# Results for crystals that contain antimony: band gap and effective electron mass

For 12 crystals that contain antimony, the table gives the band gap and effective electron mass as we calculate them with r2SCAN, using VASP 6.6.1. All structures have already been relaxed with PBE, and we use them as they are. Unlike the other columns, the mean atomic mass follows directly from the formula.

\begin{tabular}{lrrrr}
\hline
crystal & structure & band gap (eV) & electron mass (mₑ) & mean atomic mass (u) \\
\hline
MgSbF5 & P2\_1/c & 4.6 & 0.92 & 34.4 \\
Al2Ga2SbAs3 & Pm & 0.6 & 0.08 & 67.5 \\
Na2TaSbO6 & R-3 & 3.2 & 0.45 & 44.5 \\
AuSbS2 & C2/c & 1.6 & 0.54 & 95.7 \\
Ta3SbO10 & Amm2 & 3.4 & 1.11 & 58.9 \\
Al3SbAs2 & Imm2 & 1.4 & 0.34 & 58.8 \\
Al3Sb2As & Imm2 & 1.4 & 0.38 & 66.6 \\
ScGaSb2Te5Se & Pm & 0.8 & 0.42 & 107.5 \\
NaSbO2 & C2/c & 1.8 & 0.45 & 44.2 \\
NaSbSeS & R3m & 1.1 & 0.22 & 63.9 \\
Ti2AgSbO6 & R3 & 2.5 & 1.40 & 42.1 \\
AgSbS2 & C2/c & 1.6 & 0.61 & 73.4 \\
\hline
\end{tabular}

Ti2AgSbO6 has the largest effective electron mass in the table, 1.40 mₑ, and Al2Ga2SbAs3 has the smallest effective electron mass, 0.08 mₑ. In most cases, a larger band gap goes with a larger effective electron mass. Na2TaSbO6 and AgSbS2 go against this tendency. The band gap of Na2TaSbO6 is larger (3.2 eV against 1.6 eV), yet its effective electron mass is smaller (0.45 mₑ against 0.61 mₑ). A second exception involves MgSbF5 and Ti2AgSbO6: MgSbF5 has the larger band gap (4.6 eV against 2.5 eV), yet its effective electron mass is smaller than that of Ti2AgSbO6 (0.92 mₑ against 1.40 mₑ). We split the table into the 4 crystals that contain oxygen and the others. The mean effective electron mass is 0.85 mₑ for the first group and 0.44 mₑ for the second.